### Young's modulus, elastic constant C11 and formation energy of crystals of three elements

The table lists the Young's modulus, elastic constant C11 and formation energy of 10 crystals of three elements, all calculated with PET-OMat-S in UPET 0.3.1.

| crystal | Young's modulus (GPa) | C11 (GPa) | formation energy (eV/atom) |
|---|---|---|---|
| Hf5SnN8 (F-43m) | 224 | 276.58 | −1.4180 |
| Ti3InN4 (Pm-3m) | 311 | 407.58 | −1.0425 |
| VFeRu2 (Heusler) | 251 | 310.20 | −0.0944 |
| AlGa5Sb6 (P31m) | 69 | 83.97 | −0.1379 |
| Ti2V3Ge3 (P6_3/mcm) | 175 | 270.47 | −0.4036 |
| InB3N4 (P-43m) | 310 | 410.09 | −0.2183 |
| Li2P2C (I4/mmm) | 15 | 38.32 | −0.0600 |
| La3AlGe (Pm-3m) | 59 | 101.53 | −0.1058 |
| GdV2Ge2 (I4/mmm) | 127 | 133.26 | −0.5313 |
| Ni2AgRh (P3m1) | 157 | 265.83 | 0.1971 |

At the top of the range in elastic constant C11 stands InB3N4 with 410.09 GPa. At the bottom stands Li2P2C with 38.32 GPa. On the whole, the elastic constant C11 grows with the Young's modulus: where the Young's modulus is higher, the elastic constant C11 is mostly higher too. Ti3InN4 and InB3N4 run against this trend: Ti3InN4 has the higher Young's modulus (311 GPa against 310 GPa), yet its elastic constant C11 is lower, 407.58 GPa against 410.09 GPa. A mean elastic constant C11 of 364.75 GPa characterizes the 3 crystals that contain nitrogen, while the remaining crystals average 171.94 GPa.